### Crystals that contain selenium: effective electron mass, effective hole mass and band gap

Using the unnamed code with r2SCAN+D4, we calculated the effective electron mass, effective hole mass and band gap of 6 crystals that contain selenium. The results are tabulated here.

| crystal | electron mass (mₑ) | hole mass (mₑ) | band gap (eV) |
|---|---|---|---|
| In4Se3S (Pm) | 0.137 | 0.27 | 0.95 |
| GaInSe2 (P6_3mc) | 0.131 | 0.27 | 0.96 |
| Ga2AgAsSe2 (I-4m2) | 0.064 | 0.15 | 0.40 |
| Zn4Cd4TeSe3S4 (Pm) | 0.138 | 0.33 | 0.95 |
| Ga3InSe4 (P2_1/m) | 0.144 | 0.30 | 1.23 |
| Mg4ZnCdSe6 (P3m1) | 0.186 | 0.54 | 2.13 |

Across the set, band gap spans 0.40 eV (Ga2AgAsSe2) to 2.13 eV (Mg4ZnCdSe6). In general, band gap and effective electron mass rise together in this set. This does not hold for GaInSe2 and Zn4Cd4TeSe3S4: GaInSe2 has the larger band gap (0.96 eV against 0.95 eV), but its effective electron mass is smaller (0.131 mₑ against 0.138 mₑ). A mean band gap of 0.86 eV is found for the 3 crystals that contain gallium. The remaining crystals average 1.34 eV.